In this example we look at 6 point defects in crystals that contain cobalt. For each of them the table gives the outward shift of the neighbours and maximum shift of a host atom, all calculated with EAM using LAMMPS.

| crystal | crystal structure | defect | mean outward shift of neighbours (Å) | max. shift of a host atom (Å) |
|---|---|---|---|---|
| Al3CoNi2 | P-3m1 | Ni vacancy, cell of 35 atoms | -0.062 | 0.098 |
| Al5Co | P2/m | Al-on-Co antisite, +2% biaxial strain in the (001) plane, cell of 24 atoms | 0.046 | 0.065 |
| Co3Au | Cu3Au type | Au-on-Co antisite, cell of 32 atoms | 0.045 | 0.061 |
| CoCuAg2 | Cm | Co-on-Ag antisite (next to 7 Ag, 3 Co and 2 Cu), cell of 24 atoms | -0.053 | 0.086 |
| Co | I4/mmm | Co vacancy, +2.4% biaxial strain in the (001) plane, cell of 26 atoms | -0.016 | 0.024 |
| Zr4CoAu | I422 | Zr-on-Co antisite, cell of 24 atoms | 0.113 | 0.123 |

Sorting the table by outward shift of the neighbours leaves the values of maximum shift of a host atom in no recognisable order, so the two appear unrelated in this set. Reading down the column, we find that the outward shift of the neighbours is largest for the Zr-on-Co antisite in Zr4CoAu, at 0.113 Å, and smallest for the Ni vacancy in Al3CoNi2, at -0.062 Å.